The table covers 10 films that contain nickel. For each one it lists the work function and net spin moment per atom, as calculated in SIESTA with PBE.

```
crystal            crystal structure                     film  work function (eV)  net moment per atom (μB)
FeNi(100)                       C2/m                    4.1 Å                4.63                      1.75
TiNi2Si3(111)                      –  13 Å, Ti at the surface                2.35                      0.05
Ni3Pd(100)                      Pmmn                    6.3 Å                4.86                      0.65
MnFeNi2(101)                       –   8 Å, Mn at the surface                4.42                      1.92
NiMoSi(110)                        –  10 Å, Mo at the surface                4.47                      0.26
NiPd(10-10)                     R-3m                    4.7 Å                4.77                      0.55
FeNi3(111)                         –   8 Å, Ni at the surface                4.86                      1.23
Fe3CoNi2(110)                   Pmmm                    8.2 Å                4.66                      1.87
Cr2Ni5Mo3Si5(110)                  –  10 Å, Cr at the surface                4.21                      0.59
NiPt(101)                     P4/mmm                   17.4 Å                5.09                      0.58
```

Knowing the work function of a crystal here tells you little about its net spin moment per atom. MnFeNi2(101) and NiMoSi(110) have nearly the same work function, 4.42 eV and 4.47 eV, but clearly different net spin moments per atom: 1.92 μB and 0.26 μB.